Here we have 9 films that contain palladium, and for each one the maximum atomic spin moment, work function and density of states near the Fermi level were calculated with PW91, using SIESTA. Before any of this, the structures had been relaxed with a different method, PBEsol.

| crystal | crystal structure | film | max. spin moment of an atom (μB) | work function (eV) | DOS within 0.2 eV of the Fermi level (states/eV per atom) |
|---|---|---|---|---|---|
| MnFeNiPd(110) | P4mm | 7.6 Å | 4.23 | 4.230 | 0.727 |
| MnPdTe2(11-20) | P-3m1 | 6.2 Å | 3.85 | 4.682 | 0.519 |
| FeCo3Ni3Pd2(11-20) | – | 8 Å, Fe at the surface | 3.31 | 3.780 | 1.141 |
| FeCoPd(0001) | – | 12 Å, Pd at the surface | 2.69 | 4.847 | 0.798 |
| Co3Ni3Pd2Pt(11-20) | – | 8 Å, Pt at the surface | 2.05 | 4.456 | 1.218 |
| CoNiPd(11-20) | – | 8 Å, Pd at the surface | 2.04 | 4.249 | 1.157 |
| Co6Pd(100) | C2/m | 11.7 Å | 2.03 | 4.053 | 1.153 |
| InCo3Ni3Pd2(11-20) | – | 8 Å, In at the surface | 1.90 | 3.973 | 1.218 |
| NiPd(10-10) | R-3m | 5.4 Å | 0.92 | 4.713 | 1.611 |

If you sort by maximum atomic spin moment, the densities of states near the Fermi level tend to drop as you go, so a larger maximum atomic spin moment mostly goes with a lower density of states near the Fermi level. Compare Co3Ni3Pd2Pt(11-20) with Co6Pd(100). The maximum atomic spin moment is larger for Co3Ni3Pd2Pt(11-20) (2.05 μB against 2.03 μB), but the density of states near the Fermi level of Co3Ni3Pd2Pt(11-20) is higher (1.218 states/eV per atom against 1.153 states/eV per atom).

MnFeNiPd(110) comes out with the largest maximum atomic spin moment in the table, 4.23 μB, while NiPd(10-10) has the smallest, 0.92 μB. If you split the table, the 3 crystals that contain iron come to a mean maximum atomic spin moment of 3.41 μB, and the rest to 2.13 μB.